For 12 crystals that contain magnesium, we calculated the band gaps with PBE+D3 in VASP, and the results are gathered in the table below. We take the crystal structures as relaxed earlier with PBE+D3(BJ). The mean atomic mass is not a calculated result. It follows directly from the chemical formula.

```
crystal,mean atomic mass (u),band gap (eV)
Mg2CdHgI8 (Pm),115,1.85
MgCdI4 (P2_1/m),107,2.45
MgCl2 (CdI2 type),32,5.54
Mg2ZnCl6 (C2/m),36,4.59
Ca3MgCl8 (C2/m),36,4.90
MgSn3O4 (Cm),56,1.15
MgZnBr4 (P2/m),68,3.31
CaMg3Cl8 (C2/m),33,5.27
CaMgCl4 (C2/m),34,5.06
CaMg2I6 (C2/m),94,3.45
MgSbSe3 (R-3),77,0.86
MgHgI4 (P2_1/m),122,1.59
```

The band gap ranges from 0.86 eV for MgSbSe3 up to 5.54 eV for MgCl2. There is a general tendency for the band gap to be smaller in crystals whose mean atomic mass is higher. Compare Mg2CdHgI8 with MgSbSe3. Although the mean atomic mass of Mg2CdHgI8 (115 u) is higher than that of MgSbSe3 (77 u), the band gap of Mg2CdHgI8 (1.85 eV) is larger than that of MgSbSe3 (0.86 eV). If we separate out the 5 crystals that contain chlorine, their band gap averages 5.07 eV. For the rest, the average is 2.09 eV.

As a rule, band gaps from PBE+D3 come out smaller than those found by measurement.